**Calculated values of band gaps: crystals that contain tantalum**

Listed here are 13 crystals that contain tantalum together with their band gaps, as calculated in GPAW 26.7.0 at the HSE06@PBE level. These calculations start from structures that had already been relaxed with r2SCAN. The mean atomic mass given for each crystal follows from its formula alone.

```
crystal      structure  mean atomic mass (u)  band gap (eV)
LuTaO4        I4_1/amd                    70          5.978
LuTaO4            P2/c                    70          6.051
LuYTa2O8            C2                    63          6.016
K2TaAgS4          Fddd                    62          3.629
LiTaS2        P6_3/mmc                    63          1.088
TaHO2           P4/mmm                    53          2.792
YTaO4             C2/c                    56          5.993
TaSn2BiO6         Amm2                    72          3.332
LiTaO3            R-3c                    47          5.166
TaTl3S4          I-43m                   115          3.178
KLiTaNbO6           R3                    42          4.702
Lu3Y3Ta2O14         C2                    63          5.541
LaTaO4            P2/c                    64          5.874
```

The band gap ranges from 1.088 eV for LiTaS2 to 6.051 eV for LuTaO4 (P2/c). The mean atomic mass shows no obvious dependence on the band gap across the table. Among the 3 crystals that contain sulfur, the band gap averages 2.632 eV. Among the remaining crystals it averages 5.144 eV. These calculations say nothing about whether every crystal listed can be made, and some of them exist only on paper.